# Crystals that contain barium: volume per atom and density

This log entry collects the volume per atom and density of 8 crystals that contain barium, calculated at the PET-OMAD-S level in UPET. Mean atomic mass comes from the chemical formula, not from the calculations.

| crystal | mean atomic mass (u) | volume per atom (Å³) | density (g/cm³) |
|---|---|---|---|
| BaCaTi2O6 (Amm2) | 36.91 | 12.09 | 5.070 |
| BaGa3Au2 (P-3m1) | 123.41 | 21.71 | 9.439 |
| BaZrN2 (P4/nmm) | 64.14 | 17.85 | 5.966 |
| Ba3ZrTi2O9 (Pmm2) | 49.53 | 13.45 | 6.116 |
| Ba3SrCl8 (Pm-3m) | 65.27 | 30.66 | 3.535 |
| BaAl2Si2 (I4/mmm) | 49.49 | 21.33 | 3.852 |
| BaZnPdAs2 (C2/m) | 91.79 | 21.56 | 7.069 |
| BaAl2Ga2 (I4/mmm) | 66.15 | 22.39 | 4.906 |

Of all entries, Ba3SrCl8 comes out with the largest volume per atom (30.66 Å³) and BaCaTi2O6 with the smallest volume per atom (12.09 Å³). As a rule, though with exceptions, the mean atomic mass is higher in crystals whose volume per atom is larger. Compared with BaGa3Au2, Ba3SrCl8 has a larger volume per atom, 30.66 Å³ against 21.71 Å³, and nevertheless a lower mean atomic mass, 65.27 u against 123.41 u.